Maximum shift of a host atom and maximum gap near the Fermi level for a set of point defects in crystals that contain indium

The table below lists the maximum shift of a host atom and maximum gap near the Fermi level of 6 point defects in crystals that contain indium. I calculated all values with PBE in CP2K.

| crystal | crystal structure | defect | max. shift of a host atom (Å) | max. gap near the Fermi level (eV) |
|---|---|---|---|---|
| Al3InN4 | Cm | H interstitial, cell of 33 atoms | 0.8 | 2.04 |
| AlGaIn2N4 | Cm | In-on-Ga antisite (site 1 of 2), cell of 32 atoms | 0.2 | 0.51 |
| AlInAsP | Pm | Al vacancy (site 2 of 3), cell of 23 atoms | 0.5 | 0.38 |
| ScAl2InN4 | P2/m | Sc-on-Al antisite (site 1 of 2), cell of 32 atoms | 0.1 | 1.72 |
| Cs2InAgBr6 | Fm-3m | H interstitial, cell of 31 atoms | 0.7 | 0.62 |
| ScInPN | R3m | In vacancy, cell of 27 atoms | 1.8 | 0.44 |

In this table, maximum shift of a host atom and maximum gap near the Fermi level are not related in any clear way. The largest maximum gap near the Fermi level in the table belongs to the H interstitial in Al3InN4 (2.04 eV), the smallest to the Al vacancy in AlInAsP (0.38 eV).